For 10 crystals that contain carbon, the density and volume per atom were calculated with PBEsol in VASP 6.6.1. The results follow. Mean atomic mass is determined by the formula and was not calculated.

```
crystal,structure,mean atomic mass (u),density (g/cm³),volume per atom (Å³)
Ta2AlC3,Cmcm,70.8,11.13,10.6
ScInC3N6,Cm,25.4,3.78,11.2
NiP4C3,I-42m,27.3,4.05,11.2
Zr2TaWC4,C2/m,74.4,10.73,11.5
Zr4Nb2C3N3,Pm,52.4,7.42,11.7
TaAlC2,P3m1,58.0,8.11,11.9
Ti6VSiC4,P-6m2,34.5,4.82,11.9
SiSn2C5,P3m1,40.7,5.54,12.2
Na2GaBC2,P-6m2,25.1,3.35,12.4
Hf3V3C4,P3m1,73.6,9.77,12.5
```

The highest density in the table belongs to Ta2AlC3 (11.13 g/cm³), the lowest to Na2GaBC2 (3.35 g/cm³). The mean atomic mass and the density broadly increase together across the table.

Zr2TaWC4 and Ta2AlC3 depart from this. Zr2TaWC4 has the higher mean atomic mass (74.4 u against 70.8 u), yet its density is lower (10.73 g/cm³ against 11.13 g/cm³). Density is the mean atomic mass over the volume per atom. The atoms of Zr2TaWC4 are heavier, but its volume per atom, 11.5 Å³, exceeds that of Ta2AlC3, 10.6 Å³, by enough to make Zr2TaWC4 the less dense crystal. The 3 crystals that contain tantalum have a mean density of 9.99 g/cm³, against 5.53 g/cm³ for the others.